The table below lists electron affinity, minimum direct gap and ionisation energy for 9 films with (001) faces, all calculated with r2SCAN+rVV10 in VASP 6.6.1. Before these calculations, the crystal structures were relaxed with a different method, r2SCAN.

```
crystal       crystal structure             film  electron affinity (eV)  minimum direct gap (eV)  ionisation energy (eV)
AgCl(001)             rock salt           16.3 Å                    4.23                      2.6                    5.69
SiO2(001)                rutile            4.0 Å                    4.51                      3.0                    7.27
CaMoO4(001)              I4_1/a            5.7 Å                    3.64                      4.0                    7.68
TiO2(001)                rutile            7.4 Å                    4.09                      2.0                    5.98
CsReO4(001)            I4_1/amd           14.7 Å                    3.19                      4.5                    7.69
Si(001)                 diamond  5.4 Å, H-capped                    3.31                      2.3                    5.56
MgHf2O5(001)               Cmcm           10.4 Å                    1.55                      4.3                    5.66
MoO2(001)                 Fd-3m            8.1 Å                    4.16                      0.3                    4.41
MgSiO3(001)                C2/c            7.4 Å                    2.42                      3.9                    6.18
```

The minimum direct gap and the ionisation energy tend to go up together: where the minimum direct gap is larger, the ionisation energy is mostly higher as well. The tendency does not hold for MgHf2O5(001) compared with SiO2(001). Although the minimum direct gap of MgHf2O5(001) is larger, at 4.3 eV against 3.0 eV, its ionisation energy of 5.66 eV is lower than the 7.27 eV of SiO2(001).